**Calculated maximum gap near the Fermi level, change in volume per atom and distance to the site's neighbours for point defects in crystals that contain silicon**

In this exercise we look at 7 point defects in crystals that contain silicon. For each one, the maximum gap near the Fermi level, change in volume per atom and distance to the site's neighbours were calculated with PBEsol, using the unnamed plane-wave code.

\begin{tabular}{lrrrrr}
\hline
crystal & crystal structure & defect & max. gap near the Fermi level (eV) & change in volume (\%) & mean distance to neighbours (Å) \\
\hline
MgSiP2 & I-42d & Sb-doped, cell of 64 atoms & 1.15 & 1.190 & 2.5393 \\
SiO2 & rutile & 6.25\% Se & 3.81 & 2.808 & 1.9592 \\
Si5GeN8 & I-4 & 20\% In & 2.13 & 9.967 & 2.0381 \\
Cu2SiS3 & Cmc2\_1 & Zn-doped, cell of 36 atoms & 0.99 & 1.127 & 2.3241 \\
Mg2SiO4 & P-3m1 & F-doped, cell of 42 atoms & 3.01 & 1.772 & 1.9348 \\
Si2Ge & Cm & 6.25\% Ga & 0.38 & -0.010 & 2.3871 \\
MgSiN2 & P3m1 & S-doped, cell of 36 atoms & 1.27 & 5.029 & 2.3117 \\
\hline
\end{tabular}

As a rule, change in volume per atom and maximum gap near the Fermi level move together in this table. A larger change in volume per atom tends to come with a larger maximum gap near the Fermi level, though not in every case. An exception appears with Si5GeN8 with 20% In and SiO2 with 6.25% Se. Although Si5GeN8 with 20% In has the larger change in volume per atom (9.967 % against 2.808 %), its maximum gap near the Fermi level of 2.13 eV is smaller than the 3.81 eV of SiO2 with 6.25% Se. The largest change in volume per atom in the table belongs to Si5GeN8 with 20% In (9.967 %). The smallest belongs to Si2Ge with 6.25% Ga (−0.010 %).